Crystals of four elements and their calculated Fermi velocities

For 7 crystals of four elements, the following table gives the Fermi velocities as calculated with revPBE in PySCF 2.15.1. The crystal structures come from an earlier relaxation with PBEsol. The mean atomic mass is given by the formula and is not a calculated result.

| crystal | mean atomic mass (u) | mean Fermi velocity (×10⁵ m/s) |
|---|---|---|
| InCuAgSn (P3m1) | 101.2 | 9.708 |
| HgPbTeS (P4/mmm) | 141.9 | 6.639 |
| CdPbTeS (Pmm2) | 119.8 | 5.821 |
| TiNbRuMo (F-43m) | 84.4 | 4.102 |
| TiNbRhMo (F-43m) | 84.9 | 3.408 |
| ScZrTaV (Pmm2) | 92.0 | 3.172 |
| TiNbAlMo (F-43m) | 65.9 | 2.274 |

The Fermi velocity ranges from 2.274 ×10⁵ m/s for TiNbAlMo to 9.708 ×10⁵ m/s for InCuAgSn. Where the mean atomic mass is higher, the Fermi velocity is mostly higher too. The tendency does not hold for ScZrTaV and TiNbRuMo. With 92.0 u against 84.4 u, ScZrTaV has the higher mean atomic mass, yet its Fermi velocity is lower: 3.172 ×10⁵ m/s against 4.102 ×10⁵ m/s.